# Distance to the site's neighbours and change in volume per atom of bismuth-doped crystals

Calculation setup: PBEsol, code VASP 6.6.1. The table gives distance to the site's neighbours and change in volume per atom for 8 bismuth-doped crystals.

```
crystal,crystal structure,defect,mean distance to neighbours (Å),change in volume (%)
KNiF3,cubic perovskite,"Bi-doped, cell of 30 atoms",2.25,8.948
GeSnO4,Cmmm,"Bi-doped, cell of 24 atoms",2.17,6.747
Si5SnC6,P3m1,"Bi-doped, cell of 48 atoms",2.18,2.698
CdZnS2,P3m1,"Bi-doped, cell of 36 atoms",2.71,2.117
SnSiO4,Cmmm,"Bi-doped, +1% biaxial strain in the (001) plane, cell of 24 atoms",2.16,2.049
Cd4Se3S,R3m,"Bi-doped, cell of 32 atoms",2.80,1.737
Al2GaIn3As6,P3m1,"Bi-doped, cell of 36 atoms",2.80,1.569
In,bcc,"Bi-doped, cell of 32 atoms",3.27,0.925
```

In most cases, the crystal with the larger distance to the site's neighbours has the smaller change in volume per atom. Bi-doped KNiF3 goes against this: its distance to the site's neighbours is larger than that of Bi-doped SnSiO4 (2.25 Å against 2.16 Å), yet its change in volume per atom is larger (8.948 % against 2.049 %). Bi-doped GeSnO4 and Bi-doped SnSiO4 have nearly the same distance to the site's neighbours (2.17 Å and 2.16 Å) but clearly different change in volume per atom (6.747 % and 2.049 %).